# Crystals of space group Fmmm: mean nearest-neighbour distance, minimum optical phonon frequency and formation energy

For 7 crystals of space group Fmmm we tabulate the mean nearest-neighbour distance, minimum optical phonon frequency and formation energy. These are computed results, obtained with PET-OMAD-S using UPET.

\begin{tabular}{lrrr}
\hline
crystal & mean nearest-neighbour distance (Å) & min. optical phonon at Γ (cm⁻¹) & formation energy (eV/atom) \\
\hline
Mg3W2 & 2.733 & 36 & 0.4467 \\
AgRe2 & 2.606 & -62 & 0.4239 \\
Al3W2 & 2.678 & 16 & 0.0432 \\
W2Mo3 & 2.714 & 85 & 0.0000 \\
Ta3W2 & 2.748 & 50 & -0.0163 \\
Ti2W5 & 2.718 & 37 & -0.0218 \\
ZrMoSi & 2.613 & 137 & -0.5824 \\
\hline
\end{tabular}

Of the crystals listed, ZrMoSi has the highest minimum optical phonon frequency (137 cm⁻¹) and AgRe2 the lowest (−62 cm⁻¹). As a general trend, a crystal with a higher formation energy tends to have a lower minimum optical phonon frequency. The trend does not hold for W2Mo3 and Ti2W5. Although the formation energy of W2Mo3 is higher (0.0000 eV/atom against −0.0218 eV/atom), its minimum optical phonon frequency of 85 cm⁻¹ is higher than the 37 cm⁻¹ of Ti2W5. In the table, a negative frequency stands for an imaginary one. An imaginary frequency means that the structure is not stable in this form.